Calculated electron affinity, band gap and ionisation energy of sheets that contain iodine

The table gives calculated values for 6 sheets that contain iodine. It shows the electron affinity, band gap and ionisation energy. We used r2SCAN in VASP 6.6.1 for all of them. The structures used here come from an earlier relaxation with PBE+D3(BJ).

```json
[
  {"crystal": "MgIBr", "form": "single layer", "electron affinity (eV)": 2.2, "band gap (eV)": 4.305, "ionisation energy (eV)": 6.46},
  {"crystal": "MnPbI2Cl2", "form": "2 layers", "electron affinity (eV)": 3.5, "band gap (eV)": 2.899, "ionisation energy (eV)": 6.44},
  {"crystal": "CdI2", "form": "parallel, I over a deeper I", "electron affinity (eV)": 3.8, "band gap (eV)": 2.797, "ionisation energy (eV)": 6.58},
  {"crystal": "HfIN", "form": "single layer", "electron affinity (eV)": 4.0, "band gap (eV)": 1.233, "ionisation energy (eV)": 5.25},
  {"crystal": "AsI3", "form": "4 layers", "electron affinity (eV)": 4.1, "band gap (eV)": 2.220, "ionisation energy (eV)": 6.29},
  {"crystal": "InAgI4", "form": "2 layers", "electron affinity (eV)": 5.0, "band gap (eV)": 0.846, "ionisation energy (eV)": 5.80}
]
```

The band gap is largest for MgIBr, at 4.305 eV. It is smallest for InAgI4, at 0.846 eV. Crystals with a larger band gap mostly have a smaller electron affinity. This is a trend, not a strict rule. An exception is AsI3. Its band gap is larger than that of HfIN, at 2.220 eV against 1.233 eV. Its electron affinity is larger, though, at 4.1 eV against 4.0 eV.